Comparison of crystals that contain cobalt by formation energy, maximum atomic spin moment and volume per atom

We calculated the formation energy, maximum atomic spin moment and volume per atom for 17 crystals that contain cobalt using PBE+U in VASP, and the results are gathered in the table. The mean atomic mass column is derived from the formula and is not a computed property.

| crystal | formation energy (eV/atom) | mean atomic mass (u) | max. spin moment of an atom (μB) | volume per atom (Å³) |
|---|---|---|---|---|
| CsZrCoF7 (Cmcm) | -3.39 | 42 | 2.81 | 15.7 |
| La4FeCoO8 (Cmmm) | -3.01 | 57 | 4.13 | 13.9 |
| Rb2ZrCo3F12 (R-3m) | -3.01 | 37 | 2.79 | 17.5 |
| Gd4CoAgO8 (Cmmm) | -2.68 | 66 | 6.86 | 13.6 |
| Sr3VCoO6 (R-3c) | -2.66 | 43 | 2.68 | 13.8 |
| YCoO3 (Pnma) | -2.65 | 39 | 0.00 | 10.5 |
| RbCoF3 (P-3m1) | -2.65 | 40 | 2.82 | 15.3 |
| KCoCuF5 (Imma) | -2.36 | 32 | 2.75 | 14.9 |
| V6Cr2CoO18 (P-1) | -2.27 | 28 | 2.92 | 11.4 |
| Ba2CoRuO6 (P3m1) | -2.19 | 53 | 2.87 | 13.6 |
| Rb2Zn2CoO4 (C2/c) | -1.56 | 47 | 2.64 | 16.3 |
| K2Co2Bi2O7 (C2/m) | -1.53 | 56 | 2.94 | 19.7 |
| CrCo2O5 (Cmcm) | -1.47 | 31 | 2.59 | 10.2 |
| KCo4BiO7 (Cmc2_1) | -1.46 | 46 | 2.64 | 13.8 |
| CoNiCu2O4 (C2/c) | -1.03 | 39 | 2.61 | 10.1 |
| GdFeCo3C (P6/mmm) | -0.16 | 67 | 6.99 | 12.3 |
| GdMn2Co9Ni (Imm2) | -0.02 | 66 | 7.03 | 12.6 |

The maximum atomic spin moment mostly follows the mean atomic mass. Crystals whose mean atomic mass is higher generally show a larger maximum atomic spin moment. A case that breaks the pattern is Rb2Zn2CoO4. Its mean atomic mass of 47 u is higher than the 28 u of V6Cr2CoO18, and yet its maximum atomic spin moment, at 2.64 μB, is smaller than the 2.92 μB of V6Cr2CoO18.

Averaged over the 3 crystals that contain gadolinium, the maximum atomic spin moment is 6.96 μB, compared with 2.66 μB for the rest. Of all entries, GdMn2Co9Ni has the largest maximum atomic spin moment (7.03 μB) and YCoO3 has the smallest maximum atomic spin moment (0.00 μB).